### Crystals that contain tellurium: bulk modulus, density and minimum direct gap

The values in the following table are bulk modulus, density and minimum direct gap for 20 crystals that contain tellurium, all computed with PBEsol in SIESTA. The calculations do not establish that each of these crystals can be made. Some of them are, for now, only on paper.

| crystal | structure | bulk modulus (GPa) | density (g/cm³) | minimum direct gap (eV) |
|---|---|---|---|---|
| Mg2TeS | P3m1 | 43.04 | 3.078 | 1.492 |
| NaMg2AlTe4 | I-42m | 31.09 | 3.723 | 2.201 |
| MgTe | P6_422 | 39.82 | 4.214 | 1.598 |
| Mg2TeSe | R-3m | 52.88 | 4.532 | 1.331 |
| Zn4TeS3 | P3m1 | 67.51 | 4.635 | 0.289 |
| LiInTe2 | I-42d | 26.66 | 4.755 | 1.443 |
| MgCdTe2 | P3m1 | 40.31 | 4.759 | 1.396 |
| MgCdTe2 | I-42d | 40.76 | 4.842 | 1.649 |
| Zn2Cd3TeS4 | I-4m2 | 63.54 | 4.943 | 0.671 |
| SrTe | rock salt | 37.38 | 4.948 | 2.703 |
| LiYTeSe | P3m1 | 39.71 | 4.994 | 1.718 |
| Mg2AlAuTe4 | I-42m | 43.52 | 5.081 | 1.244 |
| BaTe | rock salt | 33.87 | 5.259 | 2.308 |
| Mg3Hg2Te5 | I-4m2 | 37.16 | 5.332 | 0.849 |
| Zn3CdTe4 | P-43m | 43.49 | 5.593 | 1.049 |
| Cd2TeSe | R3m | 45.52 | 5.656 | 0.234 |
| AlGaAg2Te4 | I-4 | 52.09 | 5.675 | 0.697 |
| LiSbTe2 | R-3m | 37.76 | 5.707 | 0.733 |
| AgInTe2 | I-42d | 48.27 | 5.976 | 0.180 |
| RbLuTe2 | R-3m | 32.54 | 6.138 | 1.981 |

In most pairs of crystals, the one with the larger minimum direct gap has the lower bulk modulus. The tendency does not hold for Mg2TeS and Mg3Hg2Te5. Although Mg2TeS has the larger minimum direct gap, 1.492 eV compared with 0.849 eV, its bulk modulus of 43.04 GPa is higher than the 37.16 GPa of Mg3Hg2Te5. Comparing SrTe with LiInTe2 gives one more exception. The bulk modulus of SrTe is higher than that of LiInTe2 (37.38 GPa and 26.66 GPa), even though SrTe has the larger minimum direct gap (2.703 eV and 1.443 eV). Zn4TeS3 has the highest bulk modulus here, at 67.51 GPa, and LiInTe2 the lowest, at 26.66 GPa. For the 3 entries that contain zinc, the mean bulk modulus is 58.18 GPa. The remaining entries give 40.14 GPa.